**Calculated maximum atomic spin moments for crystals of space group P3m1 that contain oxygen**

The maximum atomic spin moments below were calculated for 8 crystals of space group P3m1 that contain oxygen with PBE+U, using GPAW. Structures come from an earlier relaxation with PBEsol. The mean atomic mass column is derived from the formula, not computed.

| crystal | max. spin moment of an atom (μB) | mean atomic mass (u) |
|---|---|---|
| MnZnO2 | 4.47 | 38.08 |
| MnZn5O6 | 4.45 | 39.82 |
| ZnCoSO | 2.59 | 43.09 |
| ZnCoSeO | 2.58 | 54.82 |
| ZnCoTeO | 2.46 | 66.98 |
| MgCuO2 | 0.79 | 29.96 |
| BeCu3O4 | 0.00 | 32.96 |
| Zn5CuO6 | 0.00 | 40.54 |

In this table, maximum atomic spin moment and mean atomic mass show no clear relation. Averaged over the 3 crystals that contain copper, the maximum atomic spin moment is 0.26 μB. For the others it is 3.31 μB. With one element replaced by the next in its group, the maximum atomic spin moment goes down each time: ZnCoSO 2.59 μB, ZnCoSeO 2.58 μB, ZnCoTeO 2.46 μB.